**A table of crystals that contain fluorine with their maximum atomic spin moment and band gap**

The table covers 14 crystals that contain fluorine. Its columns give the maximum atomic spin moment and band gap, computed with r2SCAN in GPAW. The calculations used structures already relaxed with a different method, PBEsol. Mean atomic mass comes from the chemical formula alone. No calculation was needed for it.

| crystal | structure | max. spin moment of an atom (μB) | band gap (eV) | mean atomic mass (u) |
|---|---|---|---|---|
| K2IrF6 | P-3m1 | 0.75 | 0.346 | 43 |
| CuRhF8 | Imm2 | 1.20 | 0.301 | 32 |
| CuMoF6 | R-3 | 1.35 | 0.000 | 34 |
| KVAg2F6 | Fm-3m | 1.56 | 0.000 | 42 |
| NiF2 | rutile | 1.76 | 3.357 | 32 |
| AlNiF5 | Immm | 1.80 | 2.873 | 26 |
| KNa2VF6 | Fm-3m | 1.83 | 0.000 | 25 |
| Rb2KVF6 | Fm-3m | 1.83 | 0.000 | 37 |
| MoF3 | R-3c | 2.46 | 2.523 | 38 |
| CoCuF8 | C2 | 2.64 | 0.176 | 27 |
| Cs2MnH5F | I4mm | 2.99 | 2.890 | 38 |
| KCr2TlF6 | Fm-3m | 3.57 | 0.000 | 46 |
| NaMnF4 | Cmmm | 3.69 | 0.842 | 26 |
| MnF2 | rutile | 4.53 | 1.531 | 31 |

Do not look for a pattern between band gap and maximum atomic spin moment here. The table shows none. Take the averages. The 5 crystals that contain potassium come to 0.069 eV in band gap, and the rest to 1.610 eV.